Below are the mean nearest-neighbour distance and density of states near the Fermi level of 10 crystals of two elements. All values come from PBE calculations run in VASP 6.6.1.

```
crystal	structure	mean nearest-neighbour distance (Å)	DOS within 0.2 eV of the Fermi level (states/eV per atom)
CrP	NiAs type	2.32	0.63
NiAs	rock salt	2.46	0.64
PdSe	rock salt	2.64	0.60
NiTe	NiAs type	2.66	0.64
ZnAl2	P-3m1	2.83	0.35
MgAg2	Cmcm	2.86	0.33
CdAu	WC type	2.93	0.32
Nb3Sn	Cu3Au type	2.98	1.03
AlSb	R-3m	3.13	0.55
Bi4Sb	I4/mmm	3.36	0.65
```

Among these crystals, Nb3Sn has the highest density of states near the Fermi level (1.03 states/eV per atom) and CdAu the lowest (0.32 states/eV per atom). Here, density of states near the Fermi level seems unrelated to mean nearest-neighbour distance.